## Calculated Fermi velocities for crystals that contain thallium

We consider 10 crystals that contain thallium. Their Fermi velocities were calculated with GPAW 26.7.0 at the r2SCAN level and are listed below. Before the present calculations, all structures were relaxed with PBE. The mean atomic mass follows from the formula and is therefore not a calculated result.

```
crystal             mean Fermi velocity (×10⁵ m/s)  mean atomic mass (u)
CrTlS2 (R3m)                                  2.24                  80.1
MnTlNi2 (Heusler)                             4.25                  94.2
LiTlRu2 (I4/mmm)                              5.17                 103.4
LaTl3 (Cu3Au type)                            6.20                 188.0
YTl3 (Cu3Au type)                             6.79                 175.5
LuTl3 (Cu3Au type)                            7.10                 197.0
InTlSeS (P4/mmm)                              7.49                 107.6
GaTlSeS (P4/mmm)                              8.73                  96.3
LiTlPd2 (I4/mmm)                             10.11                 106.0
LiZn2Tl (I4/mmm)                             11.58                  85.5
```

In this table, the mean atomic mass and the Fermi velocity show no clear relation. The highest Fermi velocity is found for LiZn2Tl and the lowest for CrTlS2. Separating the 3 crystals that contain lithium from the others gives mean Fermi velocities of 8.95 ×10⁵ m/s and 6.11 ×10⁵ m/s, respectively.